I computed Fermi velocity and density of states near the Fermi level for 11 crystals that contain titanium with PW91, using Quantum ESPRESSO. The results are in the table. The mean atomic mass follows from the formula alone.

| crystal | mean Fermi velocity (×10⁵ m/s) | mean atomic mass (u) | DOS within 0.2 eV of the Fermi level (states/eV per atom) |
|---|---|---|---|
| TiWC (R3m) | 2.58 | 81.2 | 0.71 |
| TiAl (P4/mmm) | 3.66 | 37.4 | 0.90 |
| TiTaSi2 (Pmmm) | 5.29 | 71.2 | 0.54 |
| TiSi (Cmmm) | 4.28 | 38.0 | 0.60 |
| HfTiCN (P4/mmm) | 6.67 | 63.1 | 0.29 |
| TiN (rock salt) | 7.01 | 30.9 | 0.43 |
| TiWGe (R3m) | 2.86 | 101.4 | 1.06 |
| TiMoSi2 (Pmmm) | 4.77 | 50.0 | 0.55 |
| TiVSi2 (Pmmm) | 3.68 | 38.7 | 0.72 |
| TiAl3 (I4/mmm) | 4.55 | 32.2 | 0.45 |
| TiNbSi2 (Pmmm) | 4.80 | 49.2 | 0.58 |

The Fermi velocity and the density of states near the Fermi level tend to move in opposite directions here. Compare TiAl and TiWC. The Fermi velocity of TiAl is higher (3.66 ×10⁵ m/s against 2.58 ×10⁵ m/s), but its density of states near the Fermi level, 0.90 states/eV per atom, is higher than that of TiWC, 0.71 states/eV per atom. TiWGe has the highest density of states near the Fermi level in the table, 1.06 states/eV per atom. HfTiCN has the lowest, 0.29 states/eV per atom.